## Maximum gap near the Fermi level and defect formation energy for a set of nitrogen vacancies in crystals that contain nitrogen

Calculated maximum gap near the Fermi level and defect formation energy are tabulated for 16 nitrogen vacancies in crystals that contain nitrogen. Calculations were done with r2SCAN in VASP.

<table>
<tr><th>crystal</th><th>crystal structure</th><th>defect</th><th>max. gap near the Fermi level (eV)</th><th>defect formation energy (eV)</th></tr>
<tr><td>AlN</td><td>wurtzite</td><td>N vacancy, cell of 47 atoms</td><td>2.952</td><td>6.78</td></tr>
<tr><td>Si3N4</td><td>P6_3/m</td><td>N vacancy (site 2 of 2), cell of 41 atoms</td><td>2.635</td><td>6.37</td></tr>
<tr><td>ScAl2N3</td><td>P6_3mc</td><td>N vacancy (next to 4 Al), cell of 47 atoms</td><td>2.409</td><td>6.13</td></tr>
<tr><td>ScAlN2</td><td>Pna2_1</td><td>N vacancy (site 1 of 2), cell of 31 atoms</td><td>1.618</td><td>4.95</td></tr>
<tr><td>ScAl3N4</td><td>Pm-3m</td><td>N vacancy (next to 4 Al and 2 Sc), cell of 31 atoms</td><td>1.509</td><td>4.82</td></tr>
<tr><td>GaN</td><td>zinc blende</td><td>N vacancy, cell of 31 atoms</td><td>2.755</td><td>4.42</td></tr>
<tr><td>Al3Ga2InN6</td><td>Cm</td><td>N vacancy (site 1 of 6), cell of 23 atoms</td><td>1.882</td><td>4.40</td></tr>
<tr><td>YSc4GaN6</td><td>P2/m</td><td>N vacancy (site 4 of 4), cell of 23 atoms</td><td>0.518</td><td>4.37</td></tr>
<tr><td>Sc7AlN8</td><td>P2/m</td><td>N vacancy (site 1 of 4), cell of 31 atoms</td><td>0.351</td><td>4.25</td></tr>
<tr><td>YSc3AlN5</td><td>Cm</td><td>N vacancy (next to 4 Sc and 2 Y), cell of 49 atoms</td><td>0.850</td><td>4.14</td></tr>
<tr><td>Ta3NbN4O4</td><td>Cm</td><td>N vacancy (next to 2 Ta), cell of 35 atoms</td><td>1.421</td><td>3.93</td></tr>
<tr><td>Sc5GaN6</td><td>C2/m</td><td>N vacancy (site 2 of 2), cell of 35 atoms</td><td>0.289</td><td>3.65</td></tr>
<tr><td>HfSi5N8</td><td>I-4</td><td>N vacancy (next to 2 Si), cell of 27 atoms</td><td>1.141</td><td>3.34</td></tr>
<tr><td>Sc2AlIn3N6</td><td>Pm</td><td>N vacancy (next to 2 Al, 3 In and 1 Sc), cell of 23 atoms</td><td>1.117</td><td>2.89</td></tr>
<tr><td>ScInN2</td><td>Pmmn</td><td>N vacancy (next to 4 In and 2 Sc), cell of 31 atoms</td><td>1.309</td><td>2.87</td></tr>
<tr><td>Cu3N</td><td>ReO3 type</td><td>N vacancy, cell of 31 atoms</td><td>0.515</td><td>2.40</td></tr>
</table>

At 6.78 eV, the defect formation energy of the N vacancy in AlN is the highest in the table. The lowest is that of the N vacancy in Cu3N, at 2.40 eV. Where the defect formation energy is higher, the maximum gap near the Fermi level is usually larger as well. Against this trend, the maximum gap near the Fermi level of the N vacancy in Sc7AlN8 (0.351 eV) is smaller than that of the N vacancy in ScInN2 (1.309 eV), even though the defect formation energy of the N vacancy in Sc7AlN8 (4.25 eV) is higher than that of the N vacancy in ScInN2 (2.87 eV). The mean defect formation energy is 3.39 eV for the 3 crystals that contain indium and 4.58 eV for all others.

Neutral defects are considered. Energies are given for atoms exchanged with the pure elements.